**Table of densities for crystals of space group Cmmm**

Below are 7 crystals of space group Cmmm with their densities. The values come from PBE calculations run in the unnamed plane-wave code. No calculation lies behind the mean atomic mass. It follows directly from the formula.

| crystal | density (g/cm³) | mean atomic mass (u) |
|---|---|---|
| AlO2 | 2.304 | 20 |
| Si | 2.289 | 28 |
| B3I2 | 3.978 | 57 |
| Ge | 6.233 | 73 |
| In2Se3 | 4.226 | 93 |
| Ba2S | 4.321 | 102 |
| In4Sb | 6.267 | 116 |

Crystals with a higher density tend to have a higher mean atomic mass as well. AlO2 and Si go against this. Although AlO2 has the higher density of the two (2.304 g/cm³ and 2.289 g/cm³), its mean atomic mass of 20 u is lower than the 28 u of Si.

To get the density, divide the mean atomic mass by the volume per atom. If these are in u and Å³, a factor of 1.6605 converts the result to g/cm³. Among these crystals, In4Sb has the highest density (6.267 g/cm³) and Si the lowest density (2.289 g/cm³). With 6.233 g/cm³ and 6.267 g/cm³, Ge and In4Sb have almost equal densities. Their mean atomic masses, 73 u and 116 u, are clearly apart.

PBE usually gives volumes slightly larger than measured, and so densities slightly too low.